**Calculated band gap and formation energy across crystals of space group P1**

Here we have 10 crystals of space group P1. Their band gap and formation energy were computed with PBEsol, using GPAW. The mean atomic mass column is not a result of the calculations but follows from the formula.

```
crystal,band gap (eV),formation energy (eV/atom),mean atomic mass (u)
Te5Se,0.00,-0.004,119
Cd4AsPCl2,0.28,-0.377,78
Si3Ge5SnPb,0.20,0.095,77
Cd2GeSnP4,0.00,-0.050,68
Li2Sb2Se3S,0.00,-0.671,66
ZrHf2TiO8,2.90,-3.426,52
Si2Bi3PO14,0.58,-1.473,47
Al5InAs2P4,1.34,-0.471,44
Ti3GeN4O2,2.23,-1.504,30
Zn4PC4N7,2.57,0.011,27
```

If you compare crystals two at a time, the one with the higher mean atomic mass mostly has the smaller band gap. The tendency does not hold for Cd4AsPCl2 and Li2Sb2Se3S. The mean atomic mass is 78 u for Cd4AsPCl2 and 66 u for Li2Sb2Se3S, while the band gap is 0.28 eV and 0.00 eV respectively, so the band gap of Cd4AsPCl2 is larger. The 3 crystals that contain oxygen have a mean band gap of 1.90 eV, and the others one of 0.63 eV.